Minimum direct gap and effective hole mass across crystals that contain niobium

The table below lists the minimum direct gap and effective hole mass of 8 crystals that contain niobium, all calculated with PBEsol in VASP.

| crystal | structure | minimum direct gap (eV) | hole mass (mₑ) |
|---|---|---|---|
| NbAlO4 | Pnc2 | 3.334 | 1.9 |
| LiTaNbHO6 | R3 | 3.247 | 1.6 |
| SrCa2Zr2Nb2O12 | R-3m | 2.244 | 1.4 |
| NbGaO4 | Cmmm | 1.570 | 1.8 |
| NbCu3Te2S2 | Cmm2 | 1.429 | 0.4 |
| Sr2NbSbO6 | I4/m | 1.161 | 0.3 |
| TaNbAg2O6 | P4/m | 1.079 | 0.7 |
| KLaNbBiO6 | F-43m | 0.620 | 0.3 |

There is a general tendency for the effective hole mass to be larger where the minimum direct gap is larger, with some exceptions. LiTaNbHO6 and NbGaO4 go against it. The minimum direct gap of LiTaNbHO6 is larger than that of NbGaO4 (3.247 eV and 1.570 eV), but the effective hole mass of LiTaNbHO6 is smaller: 1.6 mₑ compared with 1.8 mₑ.